### Debye temperature, volume per atom and longitudinal speed of sound for a set of crystals of space group Cm that contain arsenic

The table lists Debye temperature, volume per atom and longitudinal speed of sound for 17 crystals of space group Cm that contain arsenic, calculated with PET-OMat-S in UPET.

| crystal | elastic Debye temperature (K) | volume per atom (Å³) | longitudinal speed of sound (km/s) |
|---|---|---|---|
| Ta3NbAsP3 | 422.79 | 16.4 | 5.8 |
| NbVAs4 | 429.28 | 17.4 | 5.6 |
| Al2InB3SbAs5 | 380.93 | 20.3 | 5.4 |
| Al6AsP5 | 506.26 | 21.3 | 7.4 |
| Al4AsP3 | 486.65 | 21.5 | 7.2 |
| AlInBAs3 | 349.09 | 21.6 | 5.1 |
| Au4As5P | 179.60 | 22.6 | 3.2 |
| Ga5InAs2P4 | 352.36 | 22.7 | 5.2 |
| AlGa5In2As8 | 288.84 | 25.2 | 4.5 |
| Al2GaCd3As3Se3 | 256.38 | 26.4 | 4.2 |
| Ga3In2SbAs4 | 260.63 | 27.3 | 4.1 |
| Al2Ga2Sb3As | 275.67 | 28.4 | 4.4 |
| AlGa3InSb4As | 242.59 | 29.8 | 4.0 |
| AlGa2InSb3As | 241.55 | 29.9 | 4.0 |
| GaIn4Sb3As2 | 211.55 | 32.3 | 3.7 |
| AlIn3Bi2As2 | 194.86 | 32.9 | 3.4 |
| Bi3As | 135.01 | 32.9 | 2.5 |

The Debye temperature ranges from 135.01 K for Bi3As to 506.26 K for Al6AsP5. Crystals with a higher Debye temperature tend to have a higher longitudinal speed of sound. Not every pair fits. Although the Debye temperature of NbVAs4 is higher than that of Ta3NbAsP3 (429.28 K, 422.79 K), its longitudinal speed of sound, 5.6 km/s, is lower than the 5.8 km/s of Ta3NbAsP3.